### Calculated Fermi velocities for crystals that contain cadmium

We look at 11 crystals that contain cadmium. Their Fermi velocities were calculated with r2SCAN. The code was the unnamed code. The atomic positions and cells were first relaxed with PBEsol. The mean atomic mass is not a calculated result. It follows from the formula.

```json
[
  {"crystal": "Cd2AgAu (Pmm2)", "mean Fermi velocity (×10⁵ m/s)": 14.067, "mean atomic mass (u)": 132.4},
  {"crystal": "ZrAlCd2 (Heusler)", "mean Fermi velocity (×10⁵ m/s)": 4.353, "mean atomic mass (u)": 85.8},
  {"crystal": "TiVCd (I4mm)", "mean Fermi velocity (×10⁵ m/s)": 2.585, "mean atomic mass (u)": 70.4},
  {"crystal": "CdSnSb2 (R3m)", "mean Fermi velocity (×10⁵ m/s)": 4.494, "mean atomic mass (u)": 118.7},
  {"crystal": "ScVCd (I4mm)", "mean Fermi velocity (×10⁵ m/s)": 2.554, "mean atomic mass (u)": 69.4},
  {"crystal": "ZnCd (Fd-3m)", "mean Fermi velocity (×10⁵ m/s)": 16.098, "mean atomic mass (u)": 88.9},
  {"crystal": "GdCd (CsCl type)", "mean Fermi velocity (×10⁵ m/s)": 4.919, "mean atomic mass (u)": 134.8},
  {"crystal": "LuVCd (I4mm)", "mean Fermi velocity (×10⁵ m/s)": 2.620, "mean atomic mass (u)": 112.8},
  {"crystal": "CdSnTe2 (R-3m)", "mean Fermi velocity (×10⁵ m/s)": 6.028, "mean atomic mass (u)": 121.6},
  {"crystal": "HfVCd (I4mm)", "mean Fermi velocity (×10⁵ m/s)": 2.805, "mean atomic mass (u)": 113.9},
  {"crystal": "CdCoO2 (R-3m)", "mean Fermi velocity (×10⁵ m/s)": 0.638, "mean atomic mass (u)": 50.8}
]
```

The highest Fermi velocity in the table belongs to ZnCd. The lowest belongs to CdCoO2. There is a tendency here. A higher Fermi velocity mostly means a higher mean atomic mass.

Compare ZnCd with CdSnSb2. ZnCd has the higher Fermi velocity: 16.098 ×10⁵ m/s against 4.494 ×10⁵ m/s. Its mean atomic mass is lower, though: 88.9 u against 118.7 u. ZrAlCd2 and LuVCd are another exception. The Fermi velocity of ZrAlCd2 is higher, 4.353 ×10⁵ m/s against 2.620 ×10⁵ m/s. Yet its mean atomic mass is lower: 85.8 u against 112.8 u. Compare TiVCd and LuVCd. The Fermi velocity is almost equal (2.585 ×10⁵ m/s, 2.620 ×10⁵ m/s). The mean atomic mass is not (70.4 u, 112.8 u).